Calculated surface energy and mean nearest-neighbour distance across films with (100) faces

The values of surface energy and mean nearest-neighbour distance in the table come from MACE-MPA-0+D3(BJ) calculations in MACE on 15 films with (100) faces.

```
crystal	crystal structure	film	surface energy (J/m²)	mean nearest-neighbour distance (Å)
LiTaO3(100)	Cmcm	9.9 Å	0.400	1.9068
Zn4CdSe5(100)	I-4m2	4.1 Å	0.448	2.4189
In5Sb2As3(100)	I-4m2	4.4 Å	0.552	2.6778
Be4CdSe5(100)	I-4m2	7.4 Å	0.611	2.2311
TiO2(100)	I4_1/amd	7.6 Å	0.822	1.8651
Ca4Bi2O(100)	I4/mmm	9.4 Å	0.943	2.6766
ScInO3(100)	C2/m	5.7 Å	1.130	2.0701
HfTiO4(100)	C2	9.7 Å	1.210	1.8939
ZrO2(100)	P4_2/nmc	7.2 Å	1.216	2.0433
ZrS2(100)	Pca2_1	6.4 Å	1.269	2.4366
BaSrZr2O6(100)	I-42m	8.8 Å	1.350	2.1610
TaAsP(100)	C2/m	8.0 Å	1.874	2.5161
Ca2PtO4(100)	Pbam	11.4 Å	2.008	2.1132
Al2Ru(100)	I4/mmm	4.7 Å	2.911	2.5737
Sc4InN5(100)	C2/m	4.6 Å	3.301	2.0246
```

The surface energy does not follow the mean nearest-neighbour distance in any clear way here. A mean nearest-neighbour distance of 2.0433 Å for ZrO2(100) and 2.0246 Å for Sc4InN5(100) puts the two close together, but the surface energy sets them apart: 1.216 J/m² against 3.301 J/m².